Overview of formation energy and minimum direct gap in crystals that contain oxygen

For 12 crystals that contain oxygen, the formation energy and minimum direct gap were calculated with PBE using ABINIT 10.8.3, and the results are given below. Mean atomic masses are taken from the formulas, while all other values are calculated.

```json
[
  {"crystal": "Rb3K3Ag2O2", "structure": "P4mm", "formation energy (eV/atom)": -0.55, "mean atomic mass (u)": 62.14, "minimum direct gap (eV)": 0.2},
  {"crystal": "LiGaO2", "structure": "P3m1", "formation energy (eV/atom)": -1.82, "mean atomic mass (u)": 27.17, "minimum direct gap (eV)": 0.8},
  {"crystal": "TiAl2PbO6", "structure": "I-42m", "formation energy (eV/atom)": -2.32, "mean atomic mass (u)": 40.50, "minimum direct gap (eV)": 1.5},
  {"crystal": "CdMoSiO6", "structure": "P312", "formation energy (eV/atom)": -1.92, "mean atomic mass (u)": 36.94, "minimum direct gap (eV)": 2.1},
  {"crystal": "ScNbO4", "structure": "Cmmm", "formation energy (eV/atom)": -3.02, "mean atomic mass (u)": 33.64, "minimum direct gap (eV)": 2.2},
  {"crystal": "TiWBi2O8", "structure": "C2", "formation energy (eV/atom)": -1.98, "mean atomic mass (u)": 64.80, "minimum direct gap (eV)": 2.2},
  {"crystal": "KLiTa2O6", "structure": "Pmm2", "formation energy (eV/atom)": -2.65, "mean atomic mass (u)": 50.39, "minimum direct gap (eV)": 2.4},
  {"crystal": "Na2TaNbO6", "structure": "R3", "formation energy (eV/atom)": -2.56, "mean atomic mass (u)": 41.58, "minimum direct gap (eV)": 2.8},
  {"crystal": "Sr2TiSnO6", "structure": "I4/m", "formation energy (eV/atom)": -2.64, "mean atomic mass (u)": 43.78, "minimum direct gap (eV)": 2.9},
  {"crystal": "ZnCdW2O8", "structure": "P2", "formation energy (eV/atom)": -1.87, "mean atomic mass (u)": 56.12, "minimum direct gap (eV)": 3.0},
  {"crystal": "HfTiO4", "structure": "Pmma", "formation energy (eV/atom)": -3.13, "mean atomic mass (u)": 48.39, "minimum direct gap (eV)": 3.8},
  {"crystal": "YPO4", "structure": "I4_1/amd", "formation energy (eV/atom)": -3.01, "mean atomic mass (u)": 30.65, "minimum direct gap (eV)": 6.0}
]
```

Of all entries, Rb3K3Ag2O2 has the highest formation energy, -0.55 eV/atom, and HfTiO4 the lowest, -3.13 eV/atom. Most crystals with a larger minimum direct gap show a lower formation energy, although the pattern is not strict. Against this tendency, ZnCdW2O8 combines a larger minimum direct gap than ScNbO4 (3.0 eV against 2.2 eV) with a formation energy that is higher (-1.87 eV/atom against -3.02 eV/atom).